## Crystals that contain aluminium: calculated mean nearest-neighbour distance and density

Below, 11 crystals that contain aluminium are listed together with their mean nearest-neighbour distance and density, which were obtained from PBE calculations in VASP.

| crystal | mean nearest-neighbour distance (Å) | density (g/cm³) |
|---|---|---|
| AlIn4As2P3 (Cm) | 2.53 | 4.6 |
| Al6SbAs4P (Cm) | 2.46 | 3.5 |
| Lu3ScAl2Ga2O12 (R3) | 1.97 | 7.3 |
| Zr3AlC2 (P6_3/mmc) | 2.42 | 5.6 |
| Al6CoNiRu (P3m1) | 2.46 | 4.5 |
| Ta2NbAl9 (C2/m) | 2.72 | 6.0 |
| CaMg2Al2 (Cm) | 2.84 | 1.9 |
| Y4AlPd4Bi (P4/m) | 2.85 | 7.6 |
| AlNO4 (P3_121) | 1.45 | 2.8 |
| Al7InP4N4 (Cm) | 2.05 | 3.2 |
| Al3Ga4InO12 (R3) | 1.92 | 5.6 |

For Y4AlPd4Bi a mean nearest-neighbour distance of 2.85 Å was obtained, the largest in the set, and for AlNO4 one of 1.45 Å, the smallest. No consistent trend of the mean nearest-neighbour distance with the density could be identified in the table. It should be kept in mind that the possibility of making all of these crystals is not shown by such calculations. Some of them exist only on paper.